This table holds calculated maximum gap near the Fermi level and defect formation energy for 14 point defects in crystals that contain sulfur. The method is r2SCAN, the program VASP 6.6.1.

```
crystal,crystal structure,defect,max. gap near the Fermi level (eV),defect formation energy (eV)
Mg3ZnS3O,Amm2,"Mg-on-Zn antisite, cell of 32 atoms",2.85,-1.131
Pb5Se2S3,R-3m,"Pb vacancy (site 3 of 3), cell of 29 atoms",0.97,2.519
GaInSeS,–,"S vacancy, sheet, cell of 35 atoms",1.29,2.419
ZrSnS4,Imma,"H interstitial, cell of 25 atoms",0.71,0.136
Zn2CdHg3Se3S3,P31m,"S-on-Se antisite, cell of 36 atoms",0.54,-0.072
Bi2Sb2Te5S,–,"Te vacancy (site 3 of 5), sheet, cell of 19 atoms",0.54,1.329
ZnCdHgS3,P3m1,"F interstitial, cell of 25 atoms",1.07,-1.377
PbSb2S3O3,Cm,"Pb-on-Sb antisite, cell of 27 atoms",1.64,2.319
SrS2,I4/mcm,"S interstitial, cell of 25 atoms",1.70,1.655
HfSnS4,Imma,"S vacancy (next to 1 Hf and 2 Sn), cell of 23 atoms",0.51,1.561
PdS,P4_2/m,"Pd vacancy (site 1 of 3), cell of 31 atoms",0.21,2.663
TiS3,–,"Ti vacancy, sheet, cell of 31 atoms",0.40,2.626
W2MoS6,–,"S-on-Mo antisite, sheet, cell of 36 atoms",0.61,6.546
Sn2SO3,R-3m,"S-on-Sn antisite (6-fold site), cell of 24 atoms",2.16,4.321
```

Of all entries, the S-on-Mo antisite in W2MoS6 has the highest defect formation energy (6.546 eV) and the F interstitial in ZnCdHgS3 the lowest (-1.377 eV). In this table, maximum gap near the Fermi level and defect formation energy show no clear relation. Averaged over the 3 crystals that contain zinc, the defect formation energy is -0.860 eV, against 2.554 eV for the others. Each defect is neutral, and its energy counts atoms as exchanged with the pure elements.